### Shortest interatomic distance and density of crystals that contain thallium

Calculations with PBEsol in the unnamed code provided the shortest interatomic distance and density of the 14 crystals that contain thallium in the table. Unlike the other columns, the mean atomic mass was derived from the formula.

| crystal | mean atomic mass (u) | shortest distance (Å) | density (g/cm³) |
|---|---|---|---|
| AlTlF4 (P4/mmm) | 51 | 1.78 | 6.1 |
| TlGaO2 (R-3m) | 77 | 2.04 | 9.8 |
| Rb2LiTlBr6 (Fm-3m) | 86 | 2.67 | 4.5 |
| ZrTlCuSe3 (Cmcm) | 99 | 2.40 | 7.2 |
| TlCl (NiAs type) | 120 | 3.17 | 6.3 |
| Tl3VSe4 (I-43m) | 122 | 2.27 | 7.2 |
| TlCdI3 (cubic perovskite) | 139 | 2.90 | 6.0 |
| Tl2O (antifluorite) | 142 | 2.79 | 10.6 |
| TlBr (CsCl type) | 142 | 3.39 | 7.9 |
| TlBr (Cmcm) | 142 | 3.09 | 7.3 |
| TlBr (zinc blende) | 142 | 3.17 | 4.8 |
| TlBr (rock salt) | 142 | 3.28 | 6.7 |
| Tl2S (antifluorite) | 147 | 3.10 | 8.0 |
| La3Tl (Cu3Au type) | 155 | 3.52 | 8.4 |

Among the listed crystals, the shortest interatomic distance is largest for La3Tl (3.52 Å) and smallest for AlTlF4 (1.78 Å). For most pairs of crystals in the table, the one with the higher mean atomic mass also has the larger shortest interatomic distance. An exception is Tl2O: its mean atomic mass is higher than that of TlCl (142 u against 120 u), yet its shortest interatomic distance is smaller (2.79 Å against 3.17 Å). The same deviation occurs for Tl2S relative to TlBr (CsCl type). The higher mean atomic mass belongs to Tl2S (147 u vs. 142 u), but its shortest interatomic distance is smaller (3.10 Å vs. 3.39 Å). TlCl and Tl3VSe4 have nearly the same mean atomic mass (120 u and 122 u) but clearly different values of shortest interatomic distance (3.17 Å and 2.27 Å).